### Computed band gaps for crystals of four elements

The table lists band gaps for 10 crystals of four elements, calculated with HSEsol in the unnamed code. Geometry came from a prior PBE relaxation. The mean atomic mass column comes from the chemical formula, not from the calculations. Calculations of this kind leave open whether each crystal can be made. Some of them exist only on paper.

<table>
<tr><th>crystal</th><th>structure</th><th>mean atomic mass (u)</th><th>band gap (eV)</th></tr>
<tr><td>K4CrPtF12</td><td>R-3m</td><td>35.1</td><td>0.0</td></tr>
<tr><td>Zr2TiCrN4</td><td>P2/m</td><td>42.3</td><td>0.0</td></tr>
<tr><td>Ti2InNi2P</td><td>R3m</td><td>59.8</td><td>0.4</td></tr>
<tr><td>Ti2GaNi2P</td><td>R3m</td><td>52.3</td><td>0.8</td></tr>
<tr><td>Mg2SiSnN4</td><td>Pm</td><td>31.4</td><td>1.2</td></tr>
<tr><td>ZnCdSnO4</td><td>Pmma</td><td>51.5</td><td>2.0</td></tr>
<tr><td>LaZr2CuO6</td><td>P4/mmm</td><td>48.1</td><td>2.4</td></tr>
<tr><td>Ti2Pb2SO5</td><td>Amm2</td><td>62.2</td><td>2.7</td></tr>
<tr><td>ZrTiPb2O6</td><td>P4/mmm</td><td>64.9</td><td>2.9</td></tr>
<tr><td>ZrHfPb2O6</td><td>P4/mmm</td><td>78.0</td><td>3.4</td></tr>
</table>

Mean band gap: 2.7 eV for the 5 crystals that contain oxygen, 0.5 eV for the rest. A larger band gap generally goes with a higher mean atomic mass, though not in every case.

LaZr2CuO6 and Ti2InNi2P break the pattern. Band gap: 2.4 eV for LaZr2CuO6, 0.4 eV for Ti2InNi2P. Mean atomic mass: 48.1 u for LaZr2CuO6, 59.8 u for Ti2InNi2P, so the mean atomic mass of LaZr2CuO6 is lower. Likewise, Mg2SiSnN4 does not follow the tendency when set against Zr2TiCrN4. Its band gap is larger (1.2 eV compared with 0.0 eV), and still its mean atomic mass is lower (31.4 u compared with 42.3 u).